**Single layers that contain selenium: band gap and mean nearest-neighbour distance**

For each of 8 single layers that contain selenium, the table shows the band gap and mean nearest-neighbour distance. These figures were computed with rev-vdW-DF2, using VASP.

| crystal | band gap (eV) | mean nearest-neighbour distance (Å) |
|---|---|---|
| SnBiSbSe4 | 0.54 | 2.903 |
| V3Te3Se2S | 0.00 | 2.526 |
| WMoTeSe3 | 1.31 | 2.571 |
| MgIn2Se4 | 0.70 | 2.596 |
| BiSb3Se6 | 0.60 | 2.831 |
| Hf4Se3S5 | 0.79 | 2.569 |
| W2SnSe2S4 | 0.33 | 2.470 |
| Ga2InTeSe2 | 1.10 | 2.553 |

Knowing the mean nearest-neighbour distance of a crystal here says little about its band gap. The mean nearest-neighbour distance ranges from 2.470 Å for W2SnSe2S4 to 2.903 Å for SnBiSbSe4.